## Crystals of space group R32: mean nearest-neighbour distance, formation energy and density

This table gives calculated values of mean nearest-neighbour distance, formation energy and density for 9 crystals of space group R32. The calculations were done with PBEsol in Quantum ESPRESSO. Only the mean atomic mass column was not calculated in this way: it is taken from the formula.

| crystal | mean nearest-neighbour distance (Å) | formation energy (eV/atom) | density (g/cm³) | mean atomic mass (u) |
|---|---|---|---|---|
| Ta2InCuO6 | 2.0658 | -2.037 | 8.825 | 63.6 |
| SrZrAl2O6 | 1.9563 | -3.108 | 5.357 | 32.9 |
| Ta2VN3 | 2.1544 | -1.356 | 12.655 | 75.8 |
| SrZr3O6 | 2.0987 | -3.049 | 5.845 | 45.7 |
| CaZrAl2O6 | 1.9331 | -3.163 | 4.758 | 28.1 |
| BaZrAl2O6 | 1.9954 | -2.973 | 5.806 | 37.9 |
| Mg5Pb | 3.1850 | -0.034 | 3.905 | 54.8 |
| CdTiO3 | 2.0060 | -2.267 | 5.883 | 41.7 |
| NaLiTa2S6 | 2.4404 | -0.962 | 4.904 | 58.4 |

There is a tendency here: the larger the mean nearest-neighbour distance, the higher the formation energy. It does not hold for every pair. Compare SrZr3O6 with CdTiO3. Although SrZr3O6 has the larger mean nearest-neighbour distance of the two (2.0987 Å and 2.0060 Å), its formation energy of -3.049 eV/atom is lower than the -2.267 eV/atom of CdTiO3. The largest mean nearest-neighbour distance in this table is that of Mg5Pb, 3.1850 Å, while the smallest is that of CaZrAl2O6, 1.9331 Å. For CaZrAl2O6 1.9331 Å, SrZrAl2O6 1.9563 Å, BaZrAl2O6 1.9954 Å, where a single element moves down its group, the mean nearest-neighbour distance rises steadily from one crystal to the next.